For 16 crystals of space group P3m1 that contain sulfur, the lattice thermal conductivity at 300 K and volume per atom listed here were calculated with r2SCAN, using the unnamed code. As for the mean atomic mass, it follows from the formula and involves no calculation.

| crystal | lattice thermal conductivity at 300 K (W/(m K)) | mean atomic mass (u) | volume per atom (Å³) |
|---|---|---|---|
| Cd3Te2S | 4 | 104 | 31.8 |
| Cd6Te3Se2S | 3 | 104 | 31.4 |
| Cd3TeS2 | 5 | 88 | 28.4 |
| Zn3Te2S | 7 | 81 | 25.5 |
| Zn6Te3Se2S | 7 | 80 | 25.1 |
| Zn4Te2SeS | 8 | 78 | 24.8 |
| Zn2Cd2TeS3 | 3 | 72 | 24.5 |
| ZnCd3S4 | 8 | 66 | 23.9 |
| Mg2ZnCdS4 | 10 | 44 | 22.6 |
| Zn3TeS2 | 11 | 65 | 22.4 |
| CdZnS2 | 7 | 60 | 22.4 |
| Zn3HgSeS3 | 3 | 71 | 21.9 |
| Zn3Se2S | 14 | 64 | 21.7 |
| MgZn5Se2S4 | 13 | 53 | 21.1 |
| MgZn3SeS3 | 13 | 49 | 21.1 |
| MgZn3S4 | 18 | 44 | 20.3 |

The 4 crystals that contain magnesium have a mean lattice thermal conductivity at 300 K of 14 W/(m K), the others one of 7 W/(m K). Crystals with a higher mean atomic mass mostly have a lower lattice thermal conductivity at 300 K. For Zn3Te2S, the mean atomic mass of 81 u exceeds the 71 u of Zn3HgSeS3, yet its lattice thermal conductivity at 300 K is higher, 7 W/(m K) against 3 W/(m K), contrary to the trend. In the comparison of Zn3Se2S with Mg2ZnCdS4, the tendency is also broken. Here Zn3Se2S shows the higher mean atomic mass, 64 u as opposed to 44 u, but a lattice thermal conductivity at 300 K of 14 W/(m K) that is higher than the 10 W/(m K) of Mg2ZnCdS4.

Whether every one of these crystals can be made is not something these calculations reveal, and some exist only on paper.